Listed below are the mean nearest-neighbour distance and density of 16 crystals of three elements. None of the values is taken from experiment: each was calculated with MACE-MPA-0, with MACE used for the runs.

| crystal | mean nearest-neighbour distance (Å) | density (g/cm³) |
|---|---|---|
| CsInCl3 (cubic perovskite) | 2.97 | 3.56 |
| Al2GaAs3 (I-4m2) | 2.48 | 4.10 |
| RbNbO3 (P4mm) | 2.13 | 4.18 |
| Ge4TeS3 (R3m) | 2.49 | 4.19 |
| Mg2SnO4 (Pbam) | 2.05 | 4.75 |
| Mg3Zn2O5 (I4/mmm) | 2.13 | 4.76 |
| VMnSi2 (P2_1) | 2.36 | 5.38 |
| Si2Ge3Pb (Cm) | 2.46 | 5.40 |
| ZrGe3O8 (I-42m) | 1.84 | 5.75 |
| CdTiO3 (I4/mcm) | 2.05 | 6.02 |
| PbTiO3 (R32) | 2.07 | 7.27 |
| Bi2SO2 (I4/mmm) | 2.50 | 8.95 |
| Pt3As2Se2 (I2_13) | 2.52 | 11.00 |
| Co3HgC (Pm-3m) | 2.08 | 11.38 |
| Ni2AuSn (Amm2) | 2.67 | 11.81 |
| Ta2CN (Pmmm) | 2.18 | 14.55 |

The mean nearest-neighbour distance and the density appear to vary independently of each other in this set. With mean nearest-neighbour distance values of 2.49 Å and 2.50 Å, Ge4TeS3 and Bi2SO2 are nearly matched, but the density of Ge4TeS3 (4.19 g/cm³) differs clearly from that of Bi2SO2 (8.95 g/cm³).